## Density and lattice parameter a of crystals of space group I-4

For 15 crystals of space group I-4, the table gives the density and lattice parameter a, as calculated with MS2 in GPAW. Whether each of these crystals can actually be made is not established by the calculations, and some are known only on paper.

```json
[
  {"crystal": "MgSO4", "density (g/cm³)": 1.95, "a (Å)": 5.19},
  {"crystal": "BeSO4", "density (g/cm³)": 2.48, "a (Å)": 4.51},
  {"crystal": "ZnSO4", "density (g/cm³)": 2.99, "a (Å)": 4.90},
  {"crystal": "Al4SeC2S", "density (g/cm³)": 3.19, "a (Å)": 5.09},
  {"crystal": "CdSO4", "density (g/cm³)": 3.29, "a (Å)": 5.26},
  {"crystal": "BAsO4", "density (g/cm³)": 3.62, "a (Å)": 4.50},
  {"crystal": "AlGaAg2S4", "density (g/cm³)": 4.26, "a (Å)": 5.75},
  {"crystal": "GeSnSe4", "density (g/cm³)": 4.63, "a (Å)": 6.09},
  {"crystal": "Al2CdTe4", "density (g/cm³)": 4.96, "a (Å)": 6.19},
  {"crystal": "Ga4SeC2S", "density (g/cm³)": 5.12, "a (Å)": 5.19},
  {"crystal": "AlGaCdTe4", "density (g/cm³)": 5.30, "a (Å)": 6.17},
  {"crystal": "AlGaAg2Se4", "density (g/cm³)": 5.31, "a (Å)": 5.98},
  {"crystal": "Ga2CdTe4", "density (g/cm³)": 5.66, "a (Å)": 6.15},
  {"crystal": "AlGaAg2Te4", "density (g/cm³)": 5.72, "a (Å)": 6.28},
  {"crystal": "In4SeC2S", "density (g/cm³)": 5.81, "a (Å)": 5.62}
]
```

Crystals with a higher density mostly have a larger lattice parameter a as well. An exception: the density of In4SeC2S is higher than that of Al2CdTe4 (5.81 g/cm³ against 4.96 g/cm³), but its lattice parameter a is smaller (5.62 Å against 6.19 Å).